**Summary of effective electron mass and volume per atom in crystals that contain scandium**

The table lists the effective electron mass and volume per atom of 16 crystals that contain scandium, calculated with PBE in SIESTA.

| crystal | structure | electron mass (mₑ) | volume per atom (Å³) |
|---|---|---|---|
| Sc3InO6 | Cm | 0.577 | 12.73 |
| ScGaO3 | R32 | 0.409 | 11.12 |
| Ba2ScTaO6 | Amm2 | 0.731 | 14.42 |
| Sc2Si2O7 | C2/m | 2.056 | 11.77 |
| ScGa2InO6 | R3 | 0.277 | 11.45 |
| ScBiO3 | R3c | 0.714 | 14.09 |
| BaLaScO4 | I4mm | 0.680 | 15.72 |
| Sr2ScTaO6 | Pmm2 | 0.528 | 13.57 |
| Y2Sc2GaN5 | C2/m | 0.333 | 12.73 |
| YScIn2N4 | Cm | 0.132 | 13.25 |
| ScCuF4 | R-3m | 0.593 | 12.12 |
| ScAl3N4 | Cm | 0.310 | 11.64 |
| Sc2O3 | R-3c | 1.681 | 11.90 |
| Sc2GaInO6 | P-3m1 | 0.283 | 12.67 |
| ScInO3 | C2/m | 0.410 | 13.16 |
| ScInN2 | R-3m | 0.207 | 12.41 |

Within this set, effective electron mass and volume per atom appear unrelated. In this set, the effective electron mass is largest for Sc2Si2O7 (2.056 mₑ) and smallest for YScIn2N4 (0.132 mₑ). Taken as a group, the 4 crystals that contain nitrogen have a mean effective electron mass of 0.245 mₑ, while the others have one of 0.745 mₑ.

PBE usually gives volumes slightly larger than measured, and so densities slightly too low.